Computed values for films with (10-10) faces: density of states near the Fermi level and work function

The following table gives calculated values for 9 films with (10-10) faces: the density of states near the Fermi level and work function, obtained with r2SCAN in VASP. These calculations use structures that had already been relaxed with PBEsol.

```
crystal          crystal structure                    film  DOS within 0.2 eV of the Fermi level (states/eV per atom)  work function (eV)
Hf3W(10-10)                      –  11 Å, W at the surface                                                       1.31               4.722
RhPb(10-10)                 P6/mmm                   6.5 Å                                                       0.73               4.041
NiSb(10-10)              NiAs type                  10.2 Å                                                       0.60               4.593
Al2Ru(10-10)             CdI2 type                  19.8 Å                                                       0.54               4.321
In(10-10)                 P6_3/mmc                   8.6 Å                                                       0.49               3.924
TiMoN2(10-10)                P-3m1                   4.9 Å                                                       0.48               4.303
PdPt2Sn6(10-10)              P-3m1                  11.8 Å                                                       0.45               4.485
ZnNiTe2(10-10)               P-3m1                   3.7 Å                                                       0.41               4.591
HfTiN2(10-10)                P-3m1                  10.5 Å                                                       0.40               4.083
```

The density of states near the Fermi level does not rise or fall with the work function in any consistent manner here. With 4.722 eV, the work function of Hf3W(10-10) is the largest in the table. The work function of In(10-10), 3.924 eV, is the smallest.